### Crystals that contain oxygen: longitudinal speed of sound, density and Debye temperature

We calculated the longitudinal speed of sound, density and Debye temperature of 8 crystals that contain oxygen with SevenNet-0, using SevenNet 0.13.0. The results are collected in the table.

```
crystal    structure  longitudinal speed of sound (km/s)  density (g/cm³)  elastic Debye temperature (K)
ZnAgSbO4         I-4                                3.48            4.976                          213.7
BaCaPt3O8        R3m                                4.66            7.701                          292.8
MgCd2NiO4       P3m1                                4.77            5.298                          272.7
MgZnCd4O6         Cm                                4.80            5.750                          278.8
HfTaO4        P2_1/c                                5.44            9.421                          360.9
Zr2NO           R-3m                                6.09            7.187                          378.2
Mg4ZnO5         R-3m                                7.77            4.130                          684.9
MgGeO3          Pnma                                7.97            5.030                          697.7
```

On the whole, the longitudinal speed of sound tended to be higher where the Debye temperature was higher. An exception to this was found in BaCaPt3O8 compared with MgCd2NiO4: 292.8 K against 272.7 K for the Debye temperature, which is higher for BaCaPt3O8, but 4.66 km/s against 4.77 km/s for the longitudinal speed of sound, which is lower for BaCaPt3O8.